Table 1 lists the band gap and ionisation energy of 14 sheets that contain bismuth, calculated at the PBE0@PBE level with GPAW. All calculations were performed on structures relaxed beforehand with PBE+D3(BJ).

```
crystal                      form  band gap (eV)  ionisation energy (eV)
CdBiClO2             single layer            5.0                    8.18
LiBiCl4              single layer            4.6                    8.50
LiBiBr2Cl2               2 layers            4.4                    7.76
BiI3                     3 layers            3.8                    7.20
BiSbI6                   2 layers            3.4                    6.86
Bi2TeSe2     parallel, Se over Se            2.0                    6.26
Bi2Te2Se             single layer            2.0                    6.00
Bi4Se3S3                 2 layers            1.6                    6.37
BiSb3Te4Se2          single layer            1.6                    5.47
Bi2Te2S                  2 layers            1.3                    5.53
Bi2Te3                   2 layers            1.3                    5.35
Bi5SbTe9                 2 layers            1.3                    5.30
Bi3SbTe6                 2 layers            1.3                    5.27
Bi2Se3                   3 layers            1.2                    5.95
```

Among the crystals listed, the largest band gap is found for CdBiClO2, at 5.0 eV, while Bi2Se3 has the smallest, at 1.2 eV. Across the table, ionisation energy and band gap broadly rise together. Exceptions do occur. Bi2Se3 has a higher ionisation energy than Bi2Te3 (5.95 eV against 5.35 eV), yet its band gap is smaller (1.2 eV against 1.3 eV). Averaged over the 3 crystals that contain chlorine, the band gap is 4.7 eV. The remaining ones average 1.9 eV.